This table lists 11 crystals of space group P-6m2 with their minimum optical phonon frequency, formation energy, mean nearest-neighbour distance and maximum zone-centre phonon frequency without LO shift. All values were calculated with PET-OMat-S in UPET.

| crystal | min. optical phonon at Γ (cm⁻¹) | formation energy (eV/atom) | mean nearest-neighbour distance (Å) | max. phonon at Γ, no LO shift (cm⁻¹) |
|---|---|---|---|---|
| Ti2SeS | 201 | −1.262 | 2.5190 | 328 |
| YGaN2 | −264 | −0.770 | 2.1869 | 599 |
| Y2Sc2Si3 | 56 | −0.391 | 2.6499 | 362 |
| TaNiN2 | −163 | −0.258 | 2.1619 | 545 |
| ZrCo6NiGe5 | −77 | −0.237 | 2.4450 | 351 |
| Li6BiN | −218 | −0.232 | 2.2644 | 552 |
| Ru3Si2 | −134 | −0.124 | 2.4513 | 420 |
| Al7Ni | 21 | −0.083 | 2.6934 | 338 |
| VCo2MoSb4 | 78 | 0.030 | 2.5946 | 258 |
| FeCo2Ni | 107 | 0.031 | 2.4653 | 274 |
| ScAl3C3 | 51 | 0.203 | 2.0224 | 705 |

Crystals with a larger mean nearest-neighbour distance mostly have a lower maximum zone-centre phonon frequency without LO shift, though not every pair follows this. For Y2Sc2Si3 and FeCo2Ni the tendency is reversed: mean nearest-neighbour distance 2.6499 Å against 2.4653 Å, maximum zone-centre phonon frequency without LO shift 362 cm⁻¹ against 274 cm⁻¹, so Y2Sc2Si3 has the larger mean nearest-neighbour distance but the higher maximum zone-centre phonon frequency without LO shift. Likewise, Al7Ni has a larger mean nearest-neighbour distance than VCo2MoSb4 (2.6934 Å and 2.5946 Å, respectively), while its maximum zone-centre phonon frequency without LO shift is higher than that of VCo2MoSb4 (338 cm⁻¹ against 258 cm⁻¹). Imaginary phonon frequencies are listed as negative numbers in this table. Any such entry shows that the structure is unstable as given.